## Calculated volume per atom and formation energy of crystals that contain sulfur

For 11 crystals that contain sulfur, the volume per atom and formation energy were calculated in GPAW at the PBEsol level and are listed in the table.

```
crystal           volume per atom (Å³)  formation energy (eV/atom)
GeSn2S3 (P-3m1)                   22.0                       -0.40
MgCd3SeS3 (P3m1)                  24.9                       -0.80
Zr3HfS8 (Cmmm)                    19.5                       -1.36
Ba2Li2CS (P-6m2)                  21.4                       -0.39
Cd4TeSeS2 (Pmmm)                  22.1                       -0.40
PtS (P4_2/m)                      16.9                       -0.45
In2SeS (Pmn2_1)                   24.2                       -0.51
SnBiSbS4 (I-4m2)                  24.8                       -0.29
GaAgSeS (Cc)                      22.7                       -0.46
ZrSnSe2S2 (Cc)                    24.4                       -0.88
Ge2SeS (C2/m)                     20.2                       -0.27
```

MgCd3SeS3 has the largest volume per atom, at 24.9 Å³. PtS has the smallest, at 16.9 Å³. Knowing the formation energy of a crystal in this table says little about its volume per atom. The mean volume per atom is 23.7 Å³ for the 3 crystals that contain tin and 21.5 Å³ for all others.